## Mean nearest-neighbour distance and density of states near the Fermi level, calculated for films that contain zirconium

For each of 16 films that contain zirconium, the table gives the mean nearest-neighbour distance and density of states near the Fermi level as calculated with PBE in VASP.

| crystal | crystal structure | film | mean nearest-neighbour distance (Å) | DOS within 0.2 eV of the Fermi level (states/eV per atom) |
|---|---|---|---|---|
| Zr2HfCN2(110) | I4mm | 9.2 Å | 2.20 | 0.2 |
| ZrTiMo2Si4(100) | – | 8 Å, Zr at the surface | 2.47 | 0.6 |
| ZrTi5N6(100) | C2/m | 13.0 Å | 2.10 | 0.4 |
| ZrTiN2(110) | P4/mmm | 4.4 Å | 2.12 | 0.6 |
| ZrWC(11-20) | P3m1 | 4.7 Å | 2.10 | 0.6 |
| ZrHfZn2(110) | P4mm | 6.5 Å | 2.78 | 1.1 |
| ZrTiN(100) | Pmn2_1 | 6.4 Å | 2.04 | 1.0 |
| ZrN(001) | rock salt | 6.9 Å | 2.23 | 0.3 |
| ZrTaC2(110) | P4/mmm | 9.2 Å | 2.22 | 0.2 |
| ZrHfTiN3(010) | Imm2 | 9.0 Å | 2.15 | 0.5 |
| Zr3TiN2(010) | Amm2 | 3.8 Å | 2.15 | 0.9 |
| Cs2ZrAsP(100) | Immm | 10.4 Å | 2.92 | 0.9 |
| ZrAlNi(10-10) | P-62m | 11.9 Å | 2.56 | 0.7 |
| ZrHf2CN2(10-10) | P-3m1 | 8.4 Å | 2.14 | 0.3 |
| ZrC(001) | rock salt | 9.4 Å | 2.30 | 0.2 |
| Zr2NbN3(10-10) | P-3m1 | 11.1 Å | 2.15 | 0.5 |

The data show no evident relation between the mean nearest-neighbour distance and the density of states near the Fermi level. With mean nearest-neighbour distance values of 2.15 Å and 2.14 Å, Zr3TiN2(010) and ZrHf2CN2(10-10) are nearly matched, while their density of states near the Fermi level values of 0.9 states/eV per atom and 0.3 states/eV per atom are not.